Calculated values of minimum direct gaps for crystals that contain copper

Calculations with HSE06 in VASP 6.6.1 were made for 10 crystals that contain copper, and the minimum direct gaps obtained from them are listed below. Relaxation of the crystal structures had been carried out earlier, with PBE. The mean atomic mass was derived from the formula of each crystal rather than from the calculations.

```
crystal              minimum direct gap (eV)  mean atomic mass (u)
CuCl (rock salt)                         4.0                    49
CuI (wurtzite)                           2.6                    95
LaCuSO (P-6m2)                           1.3                    63
AlInCu2O4 (C2/m)                         2.5                    42
CuP2 (P2_1/c)                            1.6                    42
Cs2CuAsCl6 (Fm-3m)                       2.7                    62
Cs2InCuBr6 (I4/mmm)                      1.9                    92
CuCl (zinc blende)                       2.4                    49
Cu3AsS4 (Pmn2_1)                         0.7                    49
InCuO2 (R-3m)                            2.4                    53
```

In this table, knowing the minimum direct gap of a crystal said little about its mean atomic mass. The largest minimum direct gap in the table was that of CuCl (rock salt), 4.0 eV, and the smallest was that of Cu3AsS4, 0.7 eV.